Below are the surface energy and electron affinity of 9 films with (100) faces that contain oxygen. These were computed, not measured. We used PBE as run in SIESTA.

\begin{tabular}{lrrrr}
\hline
crystal & crystal structure & film & surface energy (J/m²) & electron affinity (eV) \\
\hline
GaInO3(100) & C2/m & 12.9 Å & 0.46 & 5.09 \\
TiGeO4(100) & Cmmm & 9.7 Å & 0.61 & 6.47 \\
CoSbO4(100) & I-4m2 & 3.9 Å & 0.70 & 5.83 \\
HfNbO4(100) & Pmmn & 7.1 Å & 0.82 & 3.03 \\
SrCu2O3(100) & Pmmn & 8.0 Å & 0.86 & 3.91 \\
ZrO2(100) & P4\_2/nmc & 3.6 Å & 0.88 & 2.56 \\
TiVO4(100) & Pmn2\_1 & 4.4 Å & 1.34 & 5.07 \\
LiSiNO(100) & Pca2\_1 & 13.1 Å & 1.67 & 2.36 \\
HfO2(100) & P4\_2/nmc & 5.3 Å & 1.80 & 2.01 \\
\hline
\end{tabular}

We saw a tendency in the table. Where the electron affinity was larger, the surface energy was mostly lower. The tendency failed for TiVO4(100) and HfNbO4(100). TiVO4(100) had a larger electron affinity (5.07 eV against 3.03 eV). But its surface energy of 1.34 J/m² was higher than the 0.82 J/m² of HfNbO4(100). HfO2(100) had the highest surface energy in the table, 1.80 J/m². GaInO3(100) had the lowest, 0.46 J/m².